The minimum optical phonon frequency, bulk modulus and Young's modulus given here for 18 crystals of space group Imm2 that contain tellurium come from PET-OMAD-S calculations in UPET. The formula, not the calculation, gives the mean atomic mass.

| crystal | min. optical phonon at Γ (cm⁻¹) | bulk modulus (GPa) | Young's modulus (GPa) | mean atomic mass (u) |
|---|---|---|---|---|
| MgCdHgTe3 | 19 | 37 | 27.96 | 120 |
| MgZnHgTe3 | 23 | 41 | 37.17 | 112 |
| Hg5Te4S | 13 | 42 | 34.31 | 155 |
| ZnCdHgTe3 | 25 | 43 | 41.64 | 127 |
| Mg5TeSe4 | 41 | 43 | 35.01 | 57 |
| Cd4HgTe3Se2 | 21 | 44 | 37.80 | 119 |
| ZnCd4Te3Se2 | 30 | 45 | 42.22 | 106 |
| Hg5TeSe4 | 14 | 46 | 36.06 | 145 |
| BiSb3Te5Se | 14 | 47 | 29.31 | 129 |
| In3BiTe4Se2 | 25 | 47 | 36.41 | 122 |
| BeCd4Te3Se2 | 30 | 47 | 44.78 | 100 |
| Hg3TeSeS | 11 | 48 | 31.77 | 140 |
| Cd5TeSe4 | 30 | 48 | 39.44 | 101 |
| Cd3TeSeS | 33 | 49 | 40.63 | 96 |
| Zn5TeSe4 | 46 | 59 | 69.14 | 77 |
| TiSnAs2Te2 | 58 | 59 | 40.24 | 95 |
| Zn3TeSeS | 53 | 60 | 69.29 | 72 |
| Zn5TeSe3S | 47 | 62 | 72.96 | 72 |

Minimum optical phonon frequency and mean atomic mass tend to run opposite ways: a higher minimum optical phonon frequency mostly means a lower mean atomic mass. TiSnAs2Te2 is an exception: its minimum optical phonon frequency is higher than that of Mg5TeSe4 (58 cm⁻¹ against 41 cm⁻¹), yet its mean atomic mass is higher (95 u against 57 u). Another exception concerns ZnCdHgTe3, whose minimum optical phonon frequency of 25 cm⁻¹ is higher than the 21 cm⁻¹ of Cd4HgTe3Se2, but whose mean atomic mass of 127 u is higher than the 119 u of Cd4HgTe3Se2.